We calculated the minimum direct gap, ionisation energy and electron affinity of 8 films that contain magnesium with HSE06@PBE, using GPAW, and collect the results in the table below. All calculations were performed on structures that had previously been relaxed with PBEsol.

```
crystal           crystal structure                    film  minimum direct gap (eV)  ionisation energy (eV)  electron affinity (eV)
Mg2SnO4(100)                   Pbam                   7.8 Å                    3.527                   7.874                   4.495
MgGeO3(001)                    C2/c                  10.2 Å                    4.475                   7.689                   3.277
MgZnCd2S4(11-20)               P3m1                   4.0 Å                    3.822                   7.072                   3.249
MgCdSeS(11-20)                 P3m1                   4.2 Å                    3.709                   7.015                   3.306
MgO(11-20)                 wurtzite                   9.9 Å                    4.739                   6.998                   2.258
MgZnO2(11-20)                     –  8 Å, Zn at the surface                    3.779                   6.968                   3.289
MgSe(110)               zinc blende                  12.6 Å                    3.668                   6.927                   3.258
MgCd2Te3(010)                  Imm2                  13.7 Å                    2.349                   5.950                   3.602
```

A larger minimum direct gap is, for most of the crystals, accompanied by a smaller electron affinity. Comparing MgZnO2(11-20) and MgSe(110) shows a deviation from this behaviour, since MgZnO2(11-20) combines a larger minimum direct gap (3.779 eV against 3.668 eV) with an electron affinity that is larger (3.289 eV against 3.258 eV). The minimum direct gap ranges from 2.349 eV for MgCd2Te3(010) to 4.739 eV for MgO(11-20).